Computed electron affinity and minimum direct gap for films that contain zinc

The table lists 11 films that contain zinc with their electron affinity and minimum direct gap. All values come from PBEsol+D3 calculations run in SIESTA. Before these calculations, the crystal structures had been relaxed. The method for that was PBEsol.

```
crystal           crystal structure    film  electron affinity (eV)  minimum direct gap (eV)
Na2ZnSnO4(010)                 C2/m   7.9 Å                     3.6                    0.793
ZnCd2SeS2(100)                I-4m2   6.1 Å                     3.9                    1.778
MgZnTe2(11-20)                  R3m   4.4 Å                     2.7                    2.969
MgZn5O6(10-10)                 P31m   4.9 Å                     3.8                    2.184
Mg3ZnS4(11-20)                 R-3m   3.6 Å                     2.8                    3.432
Zn2CdSe2S(11-20)               P3m1   8.1 Å                     3.7                    2.079
ZnGeO3(11-20)                   R3c  10.1 Å                     5.9                    1.098
MgZn4S5(100)                    I-4  12.8 Å                     4.2                    1.708
ZnGeN2(100)                  Pna2_1  13.6 Å                     4.3                    1.175
MgZnO2(10-10)                  R-3m   3.5 Å                     3.7                    1.655
MgZnCd2S4(010)                   Cm   6.0 Å                     3.5                    2.664
```

Mg3ZnS4(11-20) has the largest minimum direct gap here, 3.432 eV. Na2ZnSnO4(010) has the smallest, 0.793 eV. The electron affinity and the minimum direct gap tend to go opposite ways. A larger electron affinity usually comes with a smaller minimum direct gap. There can be exceptions. Not every pair follows this. For ZnCd2SeS2(100), the electron affinity is 3.9 eV, above the 3.6 eV of Na2ZnSnO4(010). But the minimum direct gap of ZnCd2SeS2(100) is 1.778 eV, which is larger than the 0.793 eV of Na2ZnSnO4(010).